# Calculated minimum direct gaps across crystals that contain silicon

We computed minimum direct gaps with HSE06@PBE in GPAW for 13 crystals that contain silicon, and the table gives the results. The structures used here had already been relaxed with PBEsol. The mean atomic mass in the table is not a calculated result: it follows directly from the chemical formula.

```
crystal           minimum direct gap (eV)  mean atomic mass (u)
Si2Ge3Sn (C222)                     0.879                 65.46
SiSn (P6_3mc)                       0.957                 73.40
Si5Ge (Imm2)                        1.643                 35.51
HfSi3Ge2N8 (Cm)                     2.867                 37.15
SiGeSeS3 (P1)                       3.169                 45.98
Zr3Si3N8 (Pm)                       3.284                 33.57
SiGe5N8 (R-3m)                      3.397                 35.95
Hf3Si3N8 (P-6)                      3.569                 52.27
HfSi5N8 (Pm)                        4.448                 30.78
ZnCdSi2O6 (C2/c)                    4.629                 33.00
ZnCdSi2O6 (R3)                      4.960                 33.00
Mg2SiO4 (P-3m1)                     6.602                 20.10
SiP2O7 (P2_1/c)                     7.433                 20.20
```

The largest minimum direct gap in the table belongs to SiP2O7 (7.433 eV), the smallest to Si2Ge3Sn (0.879 eV). On the whole, a crystal with a larger minimum direct gap usually has a lower mean atomic mass.

The tendency does not hold for Hf3Si3N8 compared with Si5Ge. Although the minimum direct gap of Hf3Si3N8 is larger, at 3.569 eV against 1.643 eV, its mean atomic mass of 52.27 u is higher than the 35.51 u of Si5Ge. If we split the table, the 4 crystals that contain oxygen average 5.906 eV in minimum direct gap, the remaining ones 2.690 eV.